# Computed values of density and volume per atom for crystals of two elements

For this report, the density and volume per atom of 12 crystals of two elements were calculated with SCAN using VASP, and the results are collected in the following table. The mean atomic mass is included for comparison, and it is obtained from the chemical formula rather than from the calculations.

```
crystal	structure	density (g/cm³)	mean atomic mass (u)	volume per atom (Å³)
CaBr2	rutile	3.318	66.63	33.3
WMo	Ama2	14.679	139.90	15.8
Si5Ge7	Pm	4.160	54.07	21.6
WAs2	I4/mcm	11.233	111.23	16.4
Ga3Ag2	P-3m1	7.696	84.98	18.3
WC	WC type	15.833	97.93	10.3
Zr3Au	Pm-3n	9.505	117.66	20.6
KBr	rock salt	2.778	59.50	35.6
YF3	ReO3 type	2.954	36.48	20.5
TiCu	P4/nmm	6.655	55.71	13.9
TiO2	I4_1/amd	3.880	26.62	11.4
Zr3Hg	Pm-3n	9.182	118.57	21.4
```

Crystals with a higher mean atomic mass tend to have a higher density as well, although this is a general tendency and not a strict rule. When KBr and TiO2 are compared, the tendency is reversed: KBr has the higher mean atomic mass, 59.50 u against 26.62 u, yet its density is lower, 2.778 g/cm³ against 3.880 g/cm³. It may seem surprising that KBr is less dense than TiO2 even though its atoms are heavier. The explanation is that each atom of KBr occupies 35.6 Å³, against 11.4 Å³ for TiO2, and since density is mean atomic mass over volume per atom, the extra space more than makes up for the heavier atoms. Of all the crystals in the table, WC has the highest density at 15.833 g/cm³, while KBr has the lowest density at 2.778 g/cm³.